# The minimum direct gap and effective hole mass of crystals that contain nitrogen

Using SIESTA 5.4.2 with AM05, the minimum direct gap and effective hole mass were calculated for 12 crystals that contain nitrogen, and the results are gathered in the table. All calculations start from structures that had already been relaxed with PBEsol. The mean atomic mass in the table requires no calculation, since it follows from the formula.

| crystal | structure | mean atomic mass (u) | minimum direct gap (eV) | hole mass (mₑ) |
|---|---|---|---|---|
| Hf3Si3N8 | R3 | 52.3 | 2.694 | 1.5 |
| Y5GaN6 | P-6m2 | 49.9 | 1.010 | 0.3 |
| YSc2InN4 | Pmm2 | 43.7 | 0.622 | 0.4 |
| YSc4In2N7 | R3m | 42.6 | 1.301 | 0.4 |
| YSc3InN5 | R3m | 40.9 | 1.208 | 0.4 |
| Sc2GaN3 | P3m1 | 33.6 | 2.474 | 3.4 |
| Zr3Si3N8 | R3 | 33.6 | 2.379 | 1.4 |
| Sc5GaN6 | P-6m2 | 31.5 | 1.567 | 0.3 |
| YScAl2N4 | Pmmm | 30.5 | 0.591 | 0.3 |
| ScAl2GaN4 | Cm | 28.1 | 3.331 | 2.1 |
| GaAl3N4 | C2/m | 25.8 | 2.905 | 0.7 |
| Si5GeN8 | Pm | 23.2 | 4.130 | 1.0 |

Splitting the table helps here: the 5 crystals that contain yttrium average 0.4 mₑ in effective hole mass, the remaining ones 1.5 mₑ. Looking down the table, the crystals with a larger minimum direct gap mostly show a larger effective hole mass as well. Still, there are departures from the trend, such as Si5GeN8 and Sc2GaN3. Here Si5GeN8 has the larger minimum direct gap, at 4.130 eV against 2.474 eV, while its effective hole mass is smaller, at 1.0 mₑ against 3.4 mₑ.

As with any such study, the calculations do not show which of these crystals can be made, and some of them have only ever existed on paper.